## Maximum gap near the Fermi level and change in volume per atom of point defects in crystals that contain silicon

The following table gives the maximum gap near the Fermi level and change in volume per atom for 9 point defects in crystals that contain silicon. Every entry is the result of a PBEsol calculation performed with VASP.

| crystal | crystal structure | defect | max. gap near the Fermi level (eV) | change in volume (%) |
|---|---|---|---|---|
| Si3GeO8 | P-4 | Sb-doped, cell of 24 atoms | 2.53 | 5.31 |
| ZnSiO3 | R3m | In-doped, cell of 35 atoms | 1.87 | 2.67 |
| Ba2SiO4 | Pnma | La-doped, cell of 28 atoms | 4.33 | -0.28 |
| SiC | P3m1 | 5% N | 1.25 | -0.54 |
| SiGe3 | R3m | P-doped, cell of 28 atoms | 0.25 | -0.97 |
| TiSiC2 | P3m1 | 16.7% N | 0.72 | -1.39 |
| SnSiO4 | Cmmm | Ga-doped, cell of 24 atoms | 2.48 | -2.07 |
| Hf2SiGeO8 | I-4 | V-doped, cell of 24 atoms | 1.06 | -2.88 |
| Si3Ge5Sn2 | C2 | 20% C | 0.20 | -12.07 |

A larger change in volume per atom goes, in most cases, with a larger maximum gap near the Fermi level. Consider SiC with 5% N and Ga-doped SnSiO4. The change in volume per atom is -0.54 % for SiC with 5% N and -2.07 % for Ga-doped SnSiO4, so SiC with 5% N has the larger change in volume per atom. Its maximum gap near the Fermi level, however, is smaller: 1.25 eV, as against 2.48 eV. Averaged over the 5 crystals that contain oxygen, the maximum gap near the Fermi level is 2.45 eV. For the remaining crystals the mean is 0.60 eV. The maximum gap near the Fermi level ranges from 0.20 eV for Si3Ge5Sn2 with 20% C to 4.33 eV for La-doped Ba2SiO4.